Overview of band gap, effective hole mass and effective electron mass in crystals that contain lead

The values below are band gap, effective hole mass and effective electron mass of 15 crystals that contain lead, computed with LDA as implemented in SIESTA. Before these calculations, all structures had been relaxed with r2SCAN. The column for mean atomic mass is derived from the formula alone.

| crystal | band gap (eV) | hole mass (mₑ) | mean atomic mass (u) | electron mass (mₑ) |
|---|---|---|---|---|
| Al2PbB2O7 (R32) | 4.3 | 3.6 | 32.90 | 1.6 |
| SrHf2Si6PbO18 (P312) | 4.0 | 2.6 | 39.58 | 1.6 |
| HfSi3PbO9 (P-6c2) | 3.6 | 1.1 | 43.85 | 1.7 |
| ZrAl2PbO6 (R32) | 2.1 | 1.2 | 44.84 | 1.3 |
| Sc2ZrPbO6 (R32) | 2.3 | 2.9 | 48.43 | 0.8 |
| Zr2SnPbO6 (Pmm2) | 1.5 | 0.6 | 60.44 | 0.4 |
| ZrIn2PbO6 (R32) | 1.7 | 2.0 | 62.41 | 0.9 |
| ZrTiPb2O6 (P4mm) | 1.7 | 0.5 | 64.95 | 0.8 |
| Sr2HfPbO6 (Fm-3m) | 2.4 | 1.3 | 65.69 | 0.3 |
| TiSnPb2O6 (Fm-3m) | 2.5 | 0.8 | 67.70 | 0.3 |
| Zr2HfPb3O9 (P3m1) | 3.0 | 0.9 | 75.10 | 0.4 |
| Zn5PbSe6 (P3m1) | 0.5 | 0.4 | 83.99 | 0.8 |
| Zr2HfPb3S9 (P3m1) | 0.5 | 0.8 | 84.74 | 3.9 |
| Zn2Pb2SeS3 (P3m1) | 0.6 | 0.7 | 90.04 | 0.7 |
| Zn5PbTe6 (P3m1) | 0.5 | 0.3 | 108.31 | 0.7 |

The 11 crystals that contain oxygen have a mean band gap of 2.6 eV, the others a mean of 0.5 eV. Most crystals with a higher mean atomic mass show a smaller band gap, although the pattern is not strict. The tendency does not hold for Zr2HfPb3O9 and Zr2SnPbO6. With 75.10 u against 60.44 u, Zr2HfPb3O9 leads in mean atomic mass, while its band gap of 3.0 eV is larger than the 1.5 eV of Zr2SnPbO6. Measured band gaps are usually larger than those obtained with LDA.